We calculated the effective electron masses of 10 crystals that contain silicon. The method was LDA. The calculations ran in GPAW. The atomic positions and cells had already been relaxed with r2SCAN. The mean atomic mass is not a result of the calculations. It follows from the formula.

| crystal | structure | mean atomic mass (u) | electron mass (mₑ) |
|---|---|---|---|
| LuScSi2O7 | C2/c | 35.3 | 2.59 |
| Mg2TiSiO6 | R-3 | 22.1 | 1.94 |
| TiSiO4 | I4_1md | 23.3 | 1.84 |
| HfSi5C6 | P3m1 | 32.6 | 1.04 |
| SnSiO4 | I-4 | 35.1 | 0.59 |
| SiGeO4 | F-43m | 27.5 | 0.55 |
| MgSiAs2 | I-42d | 50.6 | 0.34 |
| HfSiC2 | P3m1 | 57.6 | 0.34 |
| SiGe2 | Imma | 57.8 | 0.17 |
| CdSiAs2 | I-42d | 72.6 | 0.04 |

Crystals with a higher mean atomic mass mostly have a smaller effective electron mass. The tendency does not hold for LuScSi2O7 and SiGeO4. The mean atomic mass of LuScSi2O7 is 35.3 u, that of SiGeO4 is 27.5 u. The effective electron mass of LuScSi2O7 is 2.59 mₑ, that of SiGeO4 is 0.55 mₑ, so it is larger for LuScSi2O7. LuScSi2O7 (35.3 u) and SnSiO4 (35.1 u) are close in mean atomic mass. In effective electron mass they are far apart, at 2.59 mₑ and 0.59 mₑ.